# Calculated volume per atom and density of crystals that contain oxygen

The following table summarizes the volume per atom and density of 10 crystals that contain oxygen, as calculated with UPET 0.3.1 at the PET-OMAD-S level. The mean atomic mass was obtained from the formula and not from the calculations.

```
crystal   structure  volume per atom (Å³)  density (g/cm³)  mean atomic mass (u)
BaSrIrO4       I4mm                14.274            7.996                    69
Nb2Pb3O8         C2                15.777            7.573                    72
AgNbO3         Cmcm                11.922            6.930                    50
ZnIn2O4      spinel                12.712            6.700                    51
GaCuO2          R3m                11.852            5.789                    41
Sc2TeSeO        R3m                19.018            5.457                    62
VInO4      I4_1/amd                12.191            5.216                    38
Ga2O3        Cmc2_1                14.396            4.324                    37
CsO2         I4/mmm                22.125            4.126                    55
CsLiCrO4      F-43m                19.013            3.192                    37
```

The lowest density is obtained for CsLiCrO4, with 3.192 g/cm³, and the highest for BaSrIrO4, with 7.996 g/cm³. On the whole, crystals with a higher mean atomic mass are found to have a higher density. A deviation is observed for Sc2TeSeO compared with AgNbO3. Its mean atomic mass is higher (62 u against 50 u), but its density (5.457 g/cm³) is lower than that of AgNbO3 (6.930 g/cm³). For Sc2TeSeO, a higher mean atomic mass is found than for AgNbO3, yet its density is lower. The reason is the volume per atom, which amounts to 19.018 Å³ for Sc2TeSeO and 11.922 Å³ for AgNbO3. Because the density is the ratio of mean atomic mass to volume per atom, the larger volume of Sc2TeSeO accounts for the difference. Another deviation is observed for CsO2, whose mean atomic mass is higher than that of GaCuO2 (55 u versus 41 u). Nevertheless, the density obtained for CsO2, 4.126 g/cm³, is lower than the 5.789 g/cm³ found for GaCuO2. The lower density of CsO2 compared with GaCuO2 arises entirely from the larger volume per atom of CsO2, 22.125 Å³ against 11.852 Å³. The heavier atoms of CsO2 are outweighed by this difference in volume, as the density equals the mean atomic mass over the volume per atom.